The table lists the density of states near the Fermi level, density and volume per atom of 16 crystals of space group R-3m that contain aluminium, calculated with r2SCAN in the unnamed code. The column of mean atomic mass is taken from the formula of each crystal.

```
crystal    DOS within 0.2 eV of the Fermi level (states/eV per atom)  density (g/cm³)  mean atomic mass (u)  volume per atom (Å³)
Al4CoIr2                                                       0.517            9.168                  78.8                14.264
TiAl4                                                          0.506            3.166                  31.2                16.344
Al2Cu3Pt3                                                      0.281           12.753                 103.7                13.507
Hf2Al3Ir                                                       0.522           10.509                 105.0                16.596
AlFeAu2O4                                                      0.148            9.582                  67.6                11.714
AlGaFe3                                                        0.472            6.437                  52.8                13.633
Al2Cu3Ag3                                                      0.261            8.200                  71.0                14.382
ZrAlC2                                                         0.572            5.132                  35.6                11.505
AlAu                                                           0.323           11.075                 112.0                16.789
Zr5Al2C3                                                       0.271            5.477                  54.6                16.558
AlAuTe2                                                        0.390            8.215                 119.8                24.213
Ta2Al3Pt                                                       0.401           11.434                 106.3                15.441
MgAl                                                           0.399            2.230                  25.6                19.097
Zr2AlN                                                         0.354            5.647                  55.9                16.425
Li3Al2                                                         0.182            1.534                  15.0                16.191
AlInBi2                                                        0.573            8.168                 139.9                28.450
```

Of the crystals listed, Al2Cu3Pt3 has the highest density, at 12.753 g/cm³, and Li3Al2 the lowest, at 1.534 g/cm³. Crystals with a higher density tend to have a higher mean atomic mass, though not in every case. Compared with AlInBi2, Al2Cu3Pt3 has the higher density (12.753 g/cm³ against 8.168 g/cm³) and still the lower mean atomic mass (103.7 u against 139.9 u). Despite heavier atoms, AlInBi2 has the lower density of the two. Its atoms take up more room, 28.450 Å³ per atom compared with 13.507 Å³ for Al2Cu3Pt3, and density is mean atomic mass over volume per atom. Hf2Al3Ir and AlAuTe2 form a further exception: Hf2Al3Ir has the higher density (10.509 g/cm³ against 8.215 g/cm³), yet its mean atomic mass is lower than that of AlAuTe2 (105.0 u against 119.8 u). Density equals the mean atomic mass divided by the volume per atom. For AlAuTe2 the volume per atom is 24.213 Å³, against 16.596 Å³ for Hf2Al3Ir, which outweighs its heavier atoms and makes AlAuTe2 the less dense crystal. With almost equal density, 8.200 g/cm³ for Al2Cu3Ag3 and 8.168 g/cm³ for AlInBi2, the two differ clearly in mean atomic mass: 71.0 u against 139.9 u.